**Basal-plane product of resistivity and mean free path, basal-plane Drude plasma energy, mean nearest-neighbour distance and Fermi velocity across crystals of space group P4/mmm that contain aluminium**

Here we have 7 crystals of space group P4/mmm that contain aluminium. For each one, the basal-plane product of resistivity and mean free path, basal-plane Drude plasma energy, mean nearest-neighbour distance and Fermi velocity were calculated with PBEsol in VASP.

```
crystal,basal-plane product of resistivity and mean free path (×10⁻¹⁶ Ω m²),basal-plane Drude plasma energy (eV),mean nearest-neighbour distance (Å),mean Fermi velocity (×10⁵ m/s)
ZrAl,8.435,5.658,2.969,4.90
TaAl2Rh,9.715,5.747,2.751,4.97
Al2RhMo,9.310,5.686,2.635,5.73
AlRh2Ir,6.305,6.365,2.635,3.70
Al2Ir,10.311,7.224,2.545,8.45
MnAl,11.578,4.807,2.538,4.58
AlNi2Cu,22.794,3.465,2.477,4.63
```

Put the mean nearest-neighbour distance next to the basal-plane product of resistivity and mean free path. Where the mean nearest-neighbour distance is larger, the basal-plane product of resistivity and mean free path is mostly smaller. Not every pair follows this. For TaAl2Rh, the mean nearest-neighbour distance is 2.751 Å, above the 2.635 Å of AlRh2Ir. But the basal-plane product of resistivity and mean free path of TaAl2Rh is 9.715 ×10⁻¹⁶ Ω m², which is larger than the 6.305 ×10⁻¹⁶ Ω m² of AlRh2Ir. In the table, ZrAl has the largest mean nearest-neighbour distance. That value is 2.969 Å. At the other end sits AlNi2Cu, with 2.477 Å.